This table covers 18 crystals of space group Fm-3m. For each it gives maximum zone-centre phonon frequency without LO shift, formation energy, bulk modulus and volume per atom, as calculated with PBE using the unnamed code.

```
crystal    max. phonon at Γ, no LO shift (cm⁻¹)  formation energy (eV/atom)  bulk modulus (GPa)  volume per atom (Å³)
CaLaAl2O6                                   755                       −2.94              175.39                  10.8
NiCu6Pt                                     256                       −0.05              161.50                  12.4
Sr2HfFeO6                                   792                       −2.62              167.69                  12.4
TaAlPb2O6                                   792                       −2.19              171.68                  12.4
Ba2TaAlO6                                   751                       −2.99              160.34                  12.9
Cu6PtAs                                     225                       −0.04              143.93                  13.1
CsLiTa2O6                                   845                       −2.43              185.74                  13.3
ZrTiPb2O6                                   789                       −2.35              164.62                  13.5
Ba2SbPO6                                    657                       −2.06              137.09                  13.5
Sr2MgBiO6                                   677                       −1.92              104.17                  14.1
Ba2TiPbO6                                   693                       −2.37              130.58                  14.5
Ba2ZrNbO6                                   719                       −3.05              158.79                  14.5
Sr2HfPbO6                                   774                       −2.44              134.50                  14.9
NiAu7                                       159                        0.05              145.34                  17.1
Au7Pd                                       152                       −0.04              143.85                  17.6
Au7Pt                                       148                        0.01              152.74                  17.6
Sc6Cr2CN                                    450                       −0.32               91.28                  18.2
Lu2Sc6CN                                    321                       −0.34               77.44                  20.2
```

The formation energy is highest for NiAu7 (0.05 eV/atom) and lowest for Ba2ZrNbO6 (−3.05 eV/atom). The formation energy and the maximum zone-centre phonon frequency without LO shift tend to run opposite. A higher formation energy usually comes with a lower maximum zone-centre phonon frequency without LO shift. An exception is TaAlPb2O6. It has a higher formation energy than Ba2ZrNbO6 (−2.19 eV/atom and −3.05 eV/atom), yet a higher maximum zone-centre phonon frequency without LO shift (792 cm⁻¹ and 719 cm⁻¹).